### Change in volume per atom, gap between filled and empty levels, maximum atomic spin moment and distance to the site's neighbours of point defects in crystals that contain oxygen from calculation

Calculations with PBEsol in the unnamed code supply the change in volume per atom, gap between filled and empty levels, maximum atomic spin moment and distance to the site's neighbours of 16 point defects in crystals that contain oxygen, and the table collects the results.

| crystal | crystal structure | defect | change in volume (%) | gap between filled and empty levels (eV) | max. spin moment of an atom (μB) | mean distance to neighbours (Å) |
|---|---|---|---|---|---|---|
| MgSc2GeO6 | P2_1/c | F-doped, cell of 40 atoms | 2.2 | 0.3 | 0.1 | 2.2035 |
| HfTiO4 | P2_1 | 12.5% Nb | 0.8 | 0.0 | 0.1 | 2.0525 |
| LaYNb2O8 | C2 | 25% Zr | 0.7 | 0.0 | 0.1 | 2.0167 |
| Nb2O5 | C2/c | Pt-doped, cell of 28 atoms | −1.1 | 0.0 | 0.3 | 1.9658 |
| SnO2 | P4_2/mnm | As-doped, cell of 24 atoms | 6.7 | 0.0 | 0.3 | 2.4813 |
| HfW2O8 | P-3m1 | Ta-doped, cell of 33 atoms | 1.0 | 0.0 | 0.5 | 1.8480 |
| Mg2V2O7 | C2/m | F-doped, cell of 33 atoms | 0.6 | 0.1 | 0.5 | 1.9478 |
| SiO2 | P3_221 | 8.33% Li | 7.4 | 0.1 | 0.5 | 1.8175 |
| MgZn4O5 | I4/mmm | Cu-doped, cell of 50 atoms | −0.1 | 0.1 | 0.6 | 2.1335 |
| V2O5 | Pmmn | As-doped, cell of 28 atoms | 0.9 | 0.0 | 0.9 | 1.7484 |
| Ta2VO6 | P4_2/mnm | Sb-doped, cell of 36 atoms | 1.3 | 0.0 | 1.8 | 2.2040 |
| GeO2 | P3_121 | 11.1% Ni | 0.2 | 0.2 | 2.0 | 1.7914 |
| GaInO3 | P6_3/mmc | Co-doped, cell of 40 atoms | 0.0 | 0.0 | 2.8 | 1.9416 |
| MgAl2O4 | Cmcm | Co-doped, cell of 70 atoms | 0.5 | 0.2 | 2.8 | 1.9984 |
| Gd2SeO2 | P-3m1 | 8.33% F | 0.8 | 0.0 | 6.7 | 2.4135 |
| GdTaO4 | C2/c | 6.25% F | 1.5 | 0.0 | 6.8 | 2.0792 |

Of all the crystals in the table, As-doped SnO2 has the largest distance to the site's neighbours, at 2.4813 Å, whereas As-doped V2O5 has the smallest distance to the site's neighbours, at 1.7484 Å. Comparing the change in volume per atom with the distance to the site's neighbours across the table, we find no consistent pattern connecting them.